Minimum direct gap, energy above the bulk and ionisation energy for a set of sheets that contain tellurium

Below are the minimum direct gap, energy above the bulk and ionisation energy of 9 sheets that contain tellurium. All values come from calculations with r2SCAN+rVV10 in the unnamed plane-wave code.

```
crystal             form  minimum direct gap (eV)  energy above the bulk (J/m²)  ionisation energy (eV)
InTe            2 layers                      1.5                         0.233                    5.33
Bi4Sb2Te8S  single layer                      1.3                         0.291                    5.35
WTe2        single layer                      1.2                         0.367                    4.88
GeSnBi4Te8  single layer                      1.1                         0.298                    5.08
MoTe2           4 layers                      1.1                         0.380                    4.97
ScInTe3         2 layers                      0.9                         0.271                    5.43
PbBi2Te4        2 layers                      0.9                         0.295                    5.26
SiSbTe3         4 layers                      0.9                         0.312                    4.81
Bi2Te3          2 layers                      0.9                         0.306                    5.28
```

No crystal in the table has an ionisation energy above that of ScInTe3, which is 5.43 eV, and none has one below that of SiSbTe3, which is 4.81 eV. The ionisation energy mostly runs against the energy above the bulk: crystals with a higher energy above the bulk generally show a lower ionisation energy. An exception can be seen in MoTe2 and SiSbTe3. With an energy above the bulk of 0.380 J/m² against 0.312 J/m², MoTe2 has the higher energy above the bulk, and still its ionisation energy is higher: 4.97 eV against 4.81 eV for SiSbTe3.